# Computed band gaps for a set of crystals of space group C2/m

For 7 crystals of space group C2/m, the table reports band gaps as obtained from calculations with PBEsol+D3. These calculations were carried out in GPAW. The crystal structures were relaxed beforehand with PBEsol. The mean atomic mass is included for reference. It is obtained from the formula rather than computed.

```
crystal	band gap (eV)	mean atomic mass (u)
Mg2ZnO3	2.73	27.0
Ga2O3	2.21	37.5
CaC2	2.07	21.4
In2Ge2O7	2.00	44.3
AlGaS3	0.76	38.6
AlIn4N5	0.50	55.6
BaBiO3	0.00	78.9
```

Crystals with a higher mean atomic mass tend to have a smaller band gap. Mg2ZnO3 runs against this tendency when compared with CaC2. Its mean atomic mass is higher, with 27.0 u as opposed to 21.4 u. Its band gap, however, is larger, with 2.73 eV as opposed to 2.07 eV.